### Calculated effective hole mass and electronic permittivity of crystals of space group P3m1

We calculated the effective hole mass and electronic permittivity of 6 crystals of space group P3m1 with PBEsol. The runs were done in Quantum ESPRESSO. The table shows the results. The structures come from an earlier relaxation with PBE. Note on the mean atomic mass: it is taken from the formula. It was not calculated.

| crystal | mean atomic mass (u) | hole mass (mₑ) | electronic relative permittivity |
|---|---|---|---|
| AlBN2 | 16.45 | 0.87 | 4.876 |
| ScBN2 | 20.95 | 1.09 | 7.709 |
| TiSiC2 | 24.99 | 0.69 | 12.875 |
| GaAlN2 | 31.18 | 0.65 | 5.234 |
| Al3AsP2 | 36.30 | 0.30 | 8.798 |
| YScGaN3 | 40.93 | 0.62 | 9.863 |

Crystals with a larger effective hole mass mostly have a lower mean atomic mass. Compare ScBN2 and AlBN2. ScBN2 has a larger effective hole mass, 1.09 mₑ against 0.87 mₑ. Yet its mean atomic mass is higher, 20.95 u against 16.45 u. The largest value of the effective hole mass is 1.09 mₑ, for ScBN2. The smallest is 0.30 mₑ, for Al3AsP2.